Defect formation energy and outward shift of the neighbours in point defects in crystals that contain zirconium, calculated values

The table lists defect formation energy and outward shift of the neighbours for 14 point defects in crystals that contain zirconium. All values were calculated with PET-OMAD-S in UPET.

\begin{tabular}{lrrrr}
\hline
crystal & crystal structure & defect & defect formation energy (eV) & mean outward shift of neighbours (Å) \\
\hline
ZrHfTi2N4 & C2/m & N vacancy (next to 2 Hf, 3 Ti and 1 Zr), cell of 31 atoms & 3.07 & 0.05 \\
ZrHfBe10 & P6/mmm & Hf-on-Be antisite (site 2 of 3), cell of 36 atoms & 3.98 & 0.20 \\
Zr2Hf2C3N & R-3m & C vacancy (next to 6 Zr), cell of 31 atoms & 1.72 & 0.06 \\
ZrAl3 & I4/mmm & Al-on-Zr antisite, cell of 40 atoms & 0.53 & -0.03 \\
Zr2TiPtSi4 & Pm & Ti vacancy, cell of 31 atoms & 2.16 & -0.04 \\
Zr2Hf2CN3 & P-6m2 & N vacancy (next to 6 Hf), cell of 31 atoms & 4.07 & 0.02 \\
Zr2HfN3 & P-3m1 & N vacancy (next to 6 Zr), cell of 23 atoms & 3.13 & 0.05 \\
ZrHfWMo3 & R3m & Mo-on-Hf antisite, cell of 24 atoms & 1.63 & -0.02 \\
Zr3NbC4 & R-3m & Zr vacancy (site 1 of 2), cell of 31 atoms & 8.50 & 0.07 \\
Zr7HfN8 & C2/m & Zr vacancy (site 3 of 4), cell of 31 atoms & 3.34 & 0.08 \\
ZrV2 & cubic Laves & Zr vacancy, cell of 23 atoms & 3.39 & 0.04 \\
ZrPtGe2 & Pmn2\_1 & Pt-on-Ge antisite (9-fold site), cell of 32 atoms & -0.08 & -0.02 \\
ZrNbN2 & P-6m2 & Nb vacancy, cell of 35 atoms & 3.43 & 0.12 \\
Zr4Al3 & P6/mmm & Al-on-Zr antisite (8-fold site), cell of 28 atoms & -0.19 & 0.01 \\
\hline
\end{tabular}

- Defect formation energy ranges from -0.19 eV for the Al-on-Zr antisite in Zr4Al3 to 8.50 eV for the Zr vacancy in Zr3NbC4.
- Outward shift of the neighbours and defect formation energy tend to rise together. Where the outward shift of the neighbours is larger, the defect formation energy is mostly higher.
- Compare the C vacancy in Zr2Hf2C3N with the N vacancy in Zr2Hf2CN3. The C vacancy in Zr2Hf2C3N has the larger outward shift of the neighbours (0.06 Å against 0.02 Å), but its defect formation energy is lower (1.72 eV against 4.07 eV).
- A further case runs against the trend. The Al-on-Zr antisite in Zr4Al3 has a larger outward shift of the neighbours than the Ti vacancy in Zr2TiPtSi4 (0.01 Å and -0.04 Å). Even so, the defect formation energy of the Al-on-Zr antisite in Zr4Al3 is lower than that of the Ti vacancy in Zr2TiPtSi4 (-0.19 eV and 2.16 eV).

Neutral defects only. Atoms added or removed come from or go to the pure elements.